Computed bulk modulus, longitudinal speed of sound and elastic constant C11 of crystals that contain tungsten

Scope: 11 crystals that contain tungsten. Quantities: bulk modulus, longitudinal speed of sound and elastic constant C11. All were calculated with PBEsol in the unnamed code.

```
crystal,structure,bulk modulus (GPa),longitudinal speed of sound (km/s),C11 (GPa)
V2FeW,Heusler,256.27,6.1,470.7
Ti2TaWN2,P4mm,238.65,5.9,431.8
Ta2VWC2,P3m1,272.74,5.8,497.7
WGeC2,P3m1,206.14,6.0,354.1
RhIrW6,Pm-3,326.67,5.2,628.9
K2WCl6,Fm-3m,16.63,2.8,24.2
ZrAl2W3C2,P3m1,198.42,5.8,336.1
TaW7,Pm-3,300.76,5.0,593.3
Al5CuWMo,P4/mmm,159.81,6.7,266.7
Ta3WN4,P-6m2,373.76,6.6,670.6
Al5PtW2,P4/mmm,173.10,5.3,252.4
```

Ta3WN4 has the highest elastic constant C11 in the table, at 670.6 GPa. K2WCl6 has the lowest, at 24.2 GPa. The trend is positive. Crystals whose elastic constant C11 is higher usually show a higher bulk modulus.

The trend fails for Al5CuWMo and Al5PtW2. Of the two, Al5CuWMo has the higher elastic constant C11, at 266.7 GPa against 252.4 GPa. Yet its bulk modulus of 159.81 GPa is lower than the 173.10 GPa of Al5PtW2. Mean elastic constant C11: 548.4 GPa for the 4 crystals that contain tantalum, 333.3 GPa for the rest.